## Maximum atomic spin moment and maximum gap near the Fermi level of point defects in crystals that contain oxygen: calculated values

For 6 point defects in crystals that contain oxygen, I calculated the maximum atomic spin moment and maximum gap near the Fermi level with PBEsol+D3 in GPAW. The results are in the table below. The calculations used crystal structures that had previously been relaxed with PBEsol.

| crystal | crystal structure | defect | max. spin moment of an atom (μB) | max. gap near the Fermi level (eV) |
|---|---|---|---|---|
| BaSb2O6 | P-31m | Sb vacancy, cell of 26 atoms | 0.4 | 2.3 |
| Si3GeO8 | P-4 | Ga-doped, cell of 24 atoms | 0.3 | 4.3 |
| CsIO3 | R3m | 25% Si, −1.6% biaxial strain in the (0001) plane | 0.1 | 3.3 |
| ZnGa2O4 | spinel | Zn vacancy, cell of 27 atoms | 0.3 | 2.4 |
| SiO2 | P4_32_12 | Sb-doped, cell of 24 atoms | 0.2 | 3.2 |
| SiGeO4 | C222_1 | Si vacancy, cell of 23 atoms | 0.6 | 2.3 |

The maximum gap near the Fermi level and the maximum atomic spin moment tend to move in opposite directions: crystals with a larger maximum gap near the Fermi level mostly show a smaller maximum atomic spin moment. For Ga-doped Si3GeO8 and Sb-doped SiO2 the tendency is reversed. The maximum gap near the Fermi level is 4.3 eV for Ga-doped Si3GeO8 and 3.2 eV for Sb-doped SiO2, while the maximum atomic spin moment is 0.3 μB and 0.2 μB, so that the maximum atomic spin moment of Ga-doped Si3GeO8 is larger despite its larger maximum gap near the Fermi level.